**Minimum direct gap, mean nearest-neighbour distance and formation energy in crystals that contain yttrium**

We use SIESTA to calculate, with WC, the minimum direct gap, mean nearest-neighbour distance and formation energy of 13 crystals that contain yttrium. The table collects the results.

```
crystal,structure,minimum direct gap (eV),mean nearest-neighbour distance (Å),formation energy (eV/atom)
KYHf2S6,Amm2,1.2,2.571,-1.653
Ba2YTaO6,C2/m,3.5,2.173,-3.399
KYO2,R-3m,4.2,2.414,-2.976
Na2YTe2F,Cmmm,1.2,2.713,-1.707
YF3,Fm-3m,6.1,2.386,-4.039
Y6ZnSiN8,Pm,1.2,2.122,-1.615
La4Y2O9,C2/m,4.0,2.316,-3.614
Y3AlN4,R-3m,1.1,2.326,-1.828
LuYO3,I4/mcm,1.9,2.176,-3.341
YTaPb2O6,P4/mmm,1.5,2.182,-2.418
LaY2ScO6,P3m1,3.7,2.234,-3.695
YTaO4,Cmmm,2.6,2.021,-3.361
YVO4,I4_1/amd,2.9,1.809,-3.190
```

Where the minimum direct gap is larger, the formation energy tends to be lower. The tendency fails for KYO2 against Ba2YTaO6: the minimum direct gap of KYO2 is larger (4.2 eV versus 3.5 eV), and still its formation energy is higher (-2.976 eV/atom versus -3.399 eV/atom). Of all entries, YF3 shows the largest minimum direct gap (6.1 eV), while Y3AlN4 shows the smallest minimum direct gap (1.1 eV).